Ionisation energy and band gap of films with (010) faces

Here are the ionisation energy and band gap of 13 films with (010) faces, as obtained from PBE calculations with Quantum ESPRESSO.

```
crystal          crystal structure    film  ionisation energy (eV)  band gap (eV)
CuTe2Br(010)                P2_1/c   9.6 Å                   5.416           0.23
Al4GaAsP4(010)                  Cm   5.9 Å                   5.512           0.43
Mg3Zn3Se5S(010)                 Cm  12.3 Å                   5.993           2.12
NbVO5(010)                      Cm   3.7 Å                   6.864           2.26
AlInCu2O4(010)                C2/m   4.6 Å                   4.729           0.39
Al5GaAs4P2(010)                 Cm  12.0 Å                   5.307           1.06
MgBe3O4(010)                    Cm   4.3 Å                   5.760           3.59
YF3(010)                      Pnma   3.5 Å                   9.145           6.81
Al2In3As4P(010)                 Cm   4.2 Å                   5.360           1.76
Al2GaP3(010)                    Cc  11.7 Å                   5.615           1.23
CuSbSe2(010)                  Pnma   8.1 Å                   4.929           0.43
Pb2O3(010)                  P2_1/c   8.6 Å                   5.308           1.00
Ge2Sb2Te5(010)                  Cm  12.2 Å                   4.574           0.51
```

There is a tendency for the band gap to be larger where the ionisation energy is higher. CuTe2Br(010) and Ge2Sb2Te5(010) go against this: the ionisation energy of CuTe2Br(010) is higher (5.416 eV against 4.574 eV), yet its band gap is smaller (0.23 eV against 0.51 eV).